What follows is a table of 7 films that contain nitrogen with their electron affinity, minimum direct gap and surface energy. None of the values is measured. All were calculated at the PBEsol level using GPAW 26.7.0 with local orbitals.

```
crystal       crystal structure    film  electron affinity (eV)  minimum direct gap (eV)  surface energy (J/m²)
In2PN(11-20)               P3m1   7.6 Å                    4.52                     0.74                  0.539
NbNO(010)                P2_1/c   7.5 Å                    2.36                     0.92                  3.222
Al3InN4(010)                 Cm   4.8 Å                    4.15                     1.14                  2.147
ScAlN2(010)                Pmmn   4.4 Å                    2.60                     1.40                  1.277
InN(11-20)             wurtzite   3.5 Å                    4.33                     1.47                  1.321
TiSiN2O(010)                 Cc  11.6 Å                    3.35                     1.81                  1.603
Si2CN4(010)              P2_1/m   5.5 Å                    3.60                     2.31                  1.139
```

The minimum direct gap spans from 0.74 eV for In2PN(11-20) up to 2.31 eV for Si2CN4(010). If we set the electron affinity against the minimum direct gap, no clear pattern emerges for these crystals. The 3 crystals that contain indium have a mean minimum direct gap of 1.12 eV, the others one of 1.61 eV.